The table lists 10 germanium-doped crystals together with their substitution energy, change in volume per atom and distance to the site's neighbours. All values were calculated with PET-OMat-S in UPET.

| crystal | crystal structure | defect | substitution energy (eV) | change in volume (%) | mean distance to neighbours (Å) |
|---|---|---|---|---|---|
| Na3BiO4 | P2/c | Ge-doped, cell of 32 atoms | -0.641 | -2.92 | 1.97 |
| Ba2SnO4 | I4/mmm | Ge-doped, cell of 35 atoms | 0.305 | -2.03 | 1.98 |
| MnAl12 | Im-3 | Ge-doped, cell of 26 atoms | 0.387 | -0.03 | 2.81 |
| TaNbAl6 | Cmmm | Ge-doped, cell of 32 atoms | 0.567 | -0.02 | 2.85 |
| WMoSi4 | Imma | Ge-doped, cell of 36 atoms | 0.731 | 0.50 | 2.66 |
| LiP5 | Pna2_1 | Ge-doped, cell of 24 atoms | 0.910 | 0.45 | 2.42 |
| GaAlAs2 | P3m1 | Ge-doped, cell of 36 atoms | 1.062 | 0.45 | 2.51 |
| Na2Mg2SbAs | Pmma | Ge-doped, cell of 24 atoms | 1.274 | -2.03 | 3.00 |
| Si3N4 | P31c | Ge-doped, cell of 28 atoms | 2.576 | 1.61 | 1.84 |
| RbKAl2F8 | Cmmm | Ge-doped, cell of 24 atoms | 6.554 | 4.49 | 1.99 |

Of all the crystals here, Ge-doped RbKAl2F8 has the highest substitution energy, with 6.554 eV. The lowest substitution energy is found for Ge-doped Na3BiO4, with -0.641 eV. The substitution energy and the change in volume per atom tend to move together. A crystal with a higher substitution energy usually has a larger change in volume per atom as well. Not every pair fits. Compare Ge-doped Na2Mg2SbAs (substitution energy 1.274 eV, change in volume per atom -2.03 %) with Ge-doped WMoSi4 (substitution energy 0.731 eV, change in volume per atom 0.50 %). The substitution energy is higher for Ge-doped Na2Mg2SbAs, and yet the change in volume per atom is smaller. Two points apply to the defects. They are neutral, and their energies are for exchange of atoms with the pure elements.